Debye temperature and elastic constant C33 for a set of crystals of space group P3m1

We calculated the Debye temperature and elastic constant C33 of 13 crystals of space group P3m1. The method was PET-OMat-S, and the program was UPET 0.3.1. The results fill the table below.

```
crystal,elastic Debye temperature (K),C33 (GPa)
TaW2CN2,536,698
GaB2PN2,556,473
AlCoIr2,414,458
GaBPN,733,426
Hf4TiNbN6,509,394
Co2NiRh,461,363
Co2Ni3Pd,450,348
AlIn5As3N3,267,143
AlGa2As2P,365,138
Ga2InAs3,276,112
ZnHgSe2,189,90
Cd2HgSeS2,189,81
Mg3HgS4,266,80
```

Split the table in two. The 3 crystals that contain mercury average 215 K in Debye temperature, the rest 457 K. As a rule, the elastic constant C33 goes up with the Debye temperature. It is a tendency, not a law. GaBPN and TaW2CN2 go against the trend. The Debye temperature is 733 K for GaBPN and 536 K for TaW2CN2. But the elastic constant C33 is 426 GPa for GaBPN and 698 GPa for TaW2CN2, so it is lower for GaBPN.